### Change in volume per atom, maximum gap near the Fermi level and distance to the site's neighbours of point defects in crystals that contain gallium

For 11 point defects in crystals that contain gallium, the table gives the change in volume per atom, maximum gap near the Fermi level and distance to the site's neighbours as calculated with PBE in VASP 6.6.1.

```
crystal      crystal structure                      defect  change in volume (%)  max. gap near the Fermi level (eV)  mean distance to neighbours (Å)
GaInO3                     R32                     16.7% H                  5.92                               2.263                             1.89
Al4GaN5                    R3m                       20% O                  1.75                               1.439                             1.95
AlGa2N3                   P3m1   O-doped, cell of 36 atoms                  1.36                               1.705                             2.00
LuAl2GaO6                   R3  Sn-doped, cell of 40 atoms                  3.08                               2.511                             2.25
Al2GaBP4                    Pm  Te-doped, cell of 32 atoms                  2.18                               0.879                             2.31
ScGaN2                    R-3m   S-doped, cell of 28 atoms                  4.61                               1.601                             2.45
Ga3InP4                  P-43m                      25% Si                  2.06                               0.575                             2.46
Al3Ga2As3P2                 Cm                       25% S                  0.75                               1.024                             2.48
Al3Ga4As7                   Cm  Ge-doped, cell of 28 atoms                  1.20                               0.380                             2.55
Al2GaInP4                   Pm  Sn-doped, cell of 32 atoms                  0.40                               1.240                             2.56
Al4GaSb2As3                R3m  Mg-doped, cell of 30 atoms                  0.70                               0.452                             2.67
```

Crystals with a larger maximum gap near the Fermi level tend to have a smaller distance to the site's neighbours, although the trend is not strict. Compared with Ga3InP4 with 25% Si, Sn-doped Al2GaInP4 has a larger maximum gap near the Fermi level (1.240 eV against 0.575 eV) but a larger distance to the site's neighbours (2.56 Å against 2.46 Å), contrary to the trend. The mean maximum gap near the Fermi level is 0.619 eV among the 3 crystals that contain arsenic and 1.527 eV among the others.